# Calculated volume per atom and net spin moment per atom for crystals that contain copper

For 9 crystals that contain copper I calculated the volume per atom and net spin moment per atom with PBE, using VASP. The results are in the table.

| crystal | structure | volume per atom (Å³) | net moment per atom (μB) |
|---|---|---|---|
| Ba2Cr2CuP4 | Ibam | 21.75 | 0.000 |
| Cr3Cu4Pd5 | Pmmn | 14.10 | 0.000 |
| MnCoCuGe2 | Pmma | 13.53 | 0.000 |
| Al6NiCu3 | P3m1 | 14.66 | 0.000 |
| V4CuAs | P4/mcc | 13.80 | 0.112 |
| Mg2CuO3 | Immm | 9.63 | 0.161 |
| RbVCuN2 | P-4m2 | 16.51 | 0.194 |
| Ni5CuRu | P-6m2 | 11.62 | 0.319 |
| CoCuSe2 | P3m1 | 20.02 | 0.339 |

Set side by side, the net spin moments per atom and volumes per atom of these crystals show no clear pattern.